**Calculated band gap and mean nearest-neighbour distance of crystals that contain iodine**

The table below holds 8 crystals that contain iodine. Its columns give the band gap and mean nearest-neighbour distance. The values come from calculations with WC in GPAW 26.7.0.

```
crystal       structure  band gap (eV)  mean nearest-neighbour distance (Å)
SrLi4Se2I2       P4/mmm          2.060                               2.6884
LiI           rock salt          4.310                               2.9611
CaI2             rutile          3.227                               3.0930
SrIF             P4/nmm          4.326                               2.7893
Li2IBr           P4/mmm          4.404                               2.8419
Mg4PI5            P-62m          1.293                               2.6734
CuI            wurtzite          1.164                               2.5849
CuI         zinc blende          1.119                               2.5880
```

Of all crystals in the table, Li2IBr has the largest band gap, at 4.404 eV. The smallest band gap belongs to CuI (zinc blende), at 1.119 eV. Crystals with a larger band gap mostly have a larger mean nearest-neighbour distance as well. This is a tendency, not a strict rule. An exception appears with SrIF and CaI2. Of the two, SrIF has the larger band gap: 4.326 eV versus 3.227 eV. Its mean nearest-neighbour distance, however, is smaller: 2.7893 Å versus 3.0930 Å. Split the table into two groups. The 3 crystals that contain lithium average 3.591 eV in band gap. The rest average 2.226 eV. One known trend applies. Band gaps from WC are usually smaller than measured ones.